This table contains calculated values of lattice parameter c and mean nearest-neighbour distance for 6 crystals of space group P-6m2 that contain silicon. The calculations used r2SCAN+D3(BJ) and were carried out in GPAW. Mean atomic masses are obtained from the formulas, not from the calculations.

```
crystal  mean atomic mass (u)   c (Å)  mean nearest-neighbour distance (Å)
GeSiC2                     31  6.9564                               1.8218
ZnSiN2                     30  5.4026                               1.8014
CdSiN2                     42  5.7595                               1.9364
SiGe2C                     46  7.5542                               2.1125
MgSiN2                     20  5.7513                               1.8501
BaAlSi                     64  5.1817                               2.8481
```

The values of lattice parameter c and mean atomic mass in the table are not related in a clear way.